## A look at volume per atom, minimum optical phonon frequency and Young's modulus across crystals that contain silver

So what's in the table: 13 crystals that contain silver, with volume per atom, minimum optical phonon frequency and Young's modulus for each, worked out using MACE-MPA-0 in MACE 0.3.16.

```
crystal      structure  volume per atom (Å³)  min. optical phonon at Γ (cm⁻¹)  Young's modulus (GPa)
TaAgRu2        Heusler                  15.7                              101                  175.5
Al2CuAg           Pmm2                  15.1                               92                   93.5
Fe2Co3Ag3         Pmmm                  13.9                               91                  143.9
Zn2AgAu        Heusler                  16.1                               85                   52.7
AlAg3       Cu3Au type                  17.2                               82                   70.1
SrAgO2          P4/mmm                  15.3                               66                  104.9
Cu2AgSn         P2_1/m                  16.1                               62                   64.3
AgPbBO4            I-4                  14.6                               54                   39.1
Ga3Ag2           P-3m1                  19.6                               45                   14.3
MgAgAsS3            Cc                  23.1                               43                   36.4
Mg2InAgSe4          Cm                  28.1                               29                   38.3
NiAg2Hg           C2/m                  17.1                               25                   58.0
In5Ag           P4/mmm                  25.3                               11                   13.2
```

Crystals with a larger volume per atom mostly have a lower Young's modulus. One exception is AlAg3 against AgPbBO4: AlAg3 has the larger volume per atom (17.2 Å³ versus 14.6 Å³), but its Young's modulus is higher, 70.1 GPa versus 39.1 GPa. Mg2InAgSe4 has the largest volume per atom here, 28.1 Å³. At the other end is Fe2Co3Ag3, with 13.9 Å³.